Calculated maximum atomic spin moments across crystals of three elements

For 10 crystals of three elements, we calculate the maximum atomic spin moments with PBE, running the calculations in CP2K, and collect the results in the table below. Before these calculations, LDA relaxes the crystal structures. The mean atomic mass is simple arithmetic on the formula, not an output of the calculations.

| crystal | structure | max. spin moment of an atom (μB) | mean atomic mass (u) |
|---|---|---|---|
| Fe2SiO4 | I-42m | 3.709 | 29 |
| Fe2SeO | I-4m2 | 2.850 | 52 |
| MnCrGa2 | Heusler | 2.627 | 62 |
| MnAl2Ni | P4/mmm | 2.338 | 42 |
| Fe2CO | R-3m | 2.021 | 35 |
| ZnCo2Ag | C2/m | 1.612 | 73 |
| Mn3GaN | Pm-3m | 1.006 | 50 |
| LiFeS2 | P-3m1 | 0.000 | 32 |
| CrAl2Fe | P4/mmm | 0.000 | 40 |
| CoNi2O3 | Immm | 0.000 | 37 |

This set of crystals reveals no clear connection between the maximum atomic spin moment and the mean atomic mass.